This table gives calculated work function and density of states near the Fermi level for 9 films with (0001) faces. The method is PBEsol+SOC, and the program is VASP 6.6.1. The structures used here come from an earlier relaxation with PBEsol.

| crystal | film | work function (eV) | DOS within 0.2 eV of the Fermi level (states/eV per atom) |
|---|---|---|---|
| Co3Ir2(0001) | 10 Å, Ir at the surface | 5.47 | 1.086 |
| CoNiPt(0001) | 12 Å, Pt at the surface | 5.32 | 1.135 |
| FeCoNi(0001) | 12 Å, Fe at the surface | 5.26 | 1.459 |
| Co(0001) | 10 Å, Co at the surface | 5.10 | 0.919 |
| CoNiCu(0001) | 12 Å, Cu at the surface | 5.06 | 1.049 |
| CoNi2(0001) | 12 Å, Ni at the surface | 5.01 | 1.299 |
| ZnAg2(0001) | 7 Å, Ag at the surface | 4.89 | 0.306 |
| Zn(0001) | 7 Å, Zn at the surface | 4.52 | 0.219 |
| ZnGa2(0001) | 7 Å, Ga at the surface | 3.79 | 0.428 |

Crystals with a higher density of states near the Fermi level mostly have a larger work function as well. The tendency does not hold for FeCoNi(0001) and Co3Ir2(0001). The density of states near the Fermi level of FeCoNi(0001) is higher (1.459 states/eV per atom against 1.086 states/eV per atom), but its work function is smaller (5.26 eV against 5.47 eV).

Averaged over the 3 crystals that contain zinc, the density of states near the Fermi level is 0.318 states/eV per atom. For the remaining crystals it is 1.158 states/eV per atom. FeCoNi(0001) has the highest density of states near the Fermi level in the table, 1.459 states/eV per atom, and Zn(0001) has the lowest, at 0.219 states/eV per atom.